Computed minimum direct gaps, crystals that contain silicon

Calculated minimum direct gaps for 17 crystals that contain silicon are tabulated here. Method: LDA, program: ABINIT. Structures were relaxed beforehand with r2SCAN. Mean atomic mass comes from the formula alone, not from the calculations.

| crystal | minimum direct gap (eV) | mean atomic mass (u) |
|---|---|---|
| SiO2 (P3_221) | 6.04 | 20.03 |
| SiO2 (P3_121) | 6.04 | 20.03 |
| SiCO4 (P321) | 5.86 | 17.35 |
| SiO2 (P4_12_12) | 5.52 | 20.03 |
| SiO2 (P6_3/mmc) | 5.35 | 20.03 |
| SiGeO4 (P2_1) | 4.41 | 27.45 |
| TiSiO4 (P321) | 3.69 | 23.32 |
| Mg4SiSnO8 (F-43m) | 3.22 | 26.57 |
| Hf2SiSnO8 (Cmm2) | 2.89 | 52.65 |
| TiSiN2O (Cc) | 2.44 | 23.99 |
| Zr3Si3N8 (R3) | 2.37 | 33.57 |
| SnSiO4 (P321) | 2.24 | 35.13 |
| CaSiAsP (I2_12_12_1) | 1.48 | 43.51 |
| TiSiC2 (R3m) | 1.32 | 24.99 |
| TiSiC2 (P6_3mc) | 0.97 | 24.99 |
| ZnSiP2 (P-4m2) | 0.72 | 38.85 |
| Si7Sn (I-42m) | 0.54 | 39.41 |

- The mean minimum direct gap is 4.34 eV among the 11 crystals that contain oxygen and 1.23 eV among the rest.
- The minimum direct gap tends to fall as the mean atomic mass rises, with some exceptions.
- The comparison between Hf2SiSnO8 and TiSiC2 (P6_3mc) breaks the pattern. The mean atomic mass is 52.65 u for Hf2SiSnO8 and 24.99 u for TiSiC2 (P6_3mc), but the minimum direct gap of Hf2SiSnO8, 2.89 eV, is larger than the 0.97 eV found for TiSiC2 (P6_3mc).